The entries in the table are the mean nearest-neighbour distance and minimum direct gap of 6 crystals that contain indium, computed with OFR2 in VASP. No calculation enters the mean atomic mass. It follows from the formula of each crystal.

| crystal | mean atomic mass (u) | mean nearest-neighbour distance (Å) | minimum direct gap (eV) |
|---|---|---|---|
| Al3InP4 (Amm2) | 40 | 2.3823 | 1.569 |
| Ba2Al3InO8 (P3) | 43 | 1.9240 | 3.034 |
| TaNbIn2O8 (P2) | 53 | 1.9610 | 3.616 |
| InCdPS (R3m) | 73 | 2.5253 | 0.840 |
| InP (wurtzite) | 73 | 2.5450 | 0.817 |
| InCd2AgSe4 (I-42m) | 95 | 2.6103 | 0.373 |

- The mean nearest-neighbour distance ranges from 1.9240 Å for Ba2Al3InO8 to 2.6103 Å for InCd2AgSe4.
- Crystals with a larger mean nearest-neighbour distance tend to have a smaller minimum direct gap, although the trend is not without exceptions.
- The trend does not hold for TaNbIn2O8 and Ba2Al3InO8. With 1.9610 Å, TaNbIn2O8 has the larger mean nearest-neighbour distance (against 1.9240 Å for Ba2Al3InO8), but its minimum direct gap is larger: 3.616 eV against 3.034 eV.

Calculations of this kind cannot tell us whether all of these crystals can actually be made, and some of them exist only on paper.